Using CP2K 2026.2 with PBE+D3, we computed the volume per atom, band gap and density of 12 crystals that contain rubidium. The table summarizes the results. Mean atomic mass is set by the formula alone and is not a calculated quantity.

| crystal | structure | volume per atom (Å³) | band gap (eV) | mean atomic mass (u) | density (g/cm³) |
|---|---|---|---|---|---|
| RbBi2 | cubic Laves | 37.70 | 0.00 | 167.8 | 7.391 |
| CsRbBr2 | R-3m | 48.11 | 4.10 | 94.5 | 3.263 |
| RbCuTe | P4/nmm | 29.35 | 0.45 | 92.2 | 5.216 |
| Cs3RbBr2Cl2 | I4/mmm | 47.08 | 4.33 | 89.4 | 3.152 |
| CsRbCaZnBr6 | F-43m | 33.36 | 2.49 | 80.3 | 3.998 |
| RbNaTe | half-Heusler | 43.39 | 1.83 | 78.7 | 3.012 |
| CsRbCl2 | R-3m | 41.92 | 4.71 | 72.3 | 2.865 |
| RbCl | rock salt | 38.39 | 4.74 | 60.5 | 2.615 |
| Rb5PH2 | P4/mmm | 38.47 | 0.35 | 57.5 | 2.484 |
| CsRbH2 | R-3m | 29.89 | 2.50 | 55.1 | 3.061 |
| RbNa3F4 | Pm-3m | 16.47 | 4.89 | 28.8 | 2.904 |
| RbC8 | P6/mmm | 13.70 | 0.00 | 20.2 | 2.445 |

For RbBi2 and RbCl, the volume per atom barely differs (37.70 Å³, 38.39 Å³), while the band gap does (0.00 eV, 4.74 eV). For these crystals, knowing the volume per atom says little about the band gap. Taken as a group, the 3 crystals that contain chlorine have a mean band gap of 4.59 eV, while the others have one of 1.85 eV.